For 11 crystals that contain germanium I computed the formation energy, longitudinal speed of sound, estimated Vickers hardness and Debye temperature with PET-OMAD-S. The calculations were carried out in UPET, and the table summarizes the results.

| crystal | formation energy (eV/atom) | longitudinal speed of sound (km/s) | estimated Vickers hardness (GPa) | elastic Debye temperature (K) |
|---|---|---|---|---|
| SiGe5N8 (R-3m) | -0.32 | 8.861 | 27.89 | 842.9 |
| Si7GeC8 (R3m) | -0.18 | 10.987 | 25.57 | 1026.4 |
| Si3Ge3N8 (Cc) | -0.71 | 8.855 | 15.97 | 729.9 |
| Si7GeC2 (Cm) | 0.14 | 8.172 | 10.30 | 619.5 |
| Ge11C3 (Cm) | 0.37 | 5.499 | 8.66 | 405.0 |
| SiGe2 (C2/m) | 0.01 | 5.402 | 6.57 | 371.6 |
| SiGe11 (P3m1) | 0.01 | 4.960 | 6.53 | 340.7 |
| SiGe4Sn (C2) | 0.14 | 4.128 | 4.88 | 284.6 |
| Si4GeSn3 (Cmm2) | 0.12 | 4.756 | 4.41 | 290.1 |
| Si3Ge3Sn4 (Imm2) | 0.10 | 4.364 | 4.16 | 264.8 |
| Si5Ge3Sn4 (Cm) | 0.17 | 4.508 | 3.77 | 268.5 |

At 27.89 GPa, the estimated Vickers hardness of SiGe5N8 is the highest in the table. The lowest estimated Vickers hardness, 3.77 GPa, belongs to Si5Ge3Sn4. As a rule, though not without exception, a crystal with a higher estimated Vickers hardness also has a higher Debye temperature here. The trend breaks down for SiGe5N8 relative to Si7GeC8. Its estimated Vickers hardness is higher, at 27.89 GPa against 25.57 GPa, but its Debye temperature is lower, at 842.9 K against 1026.4 K.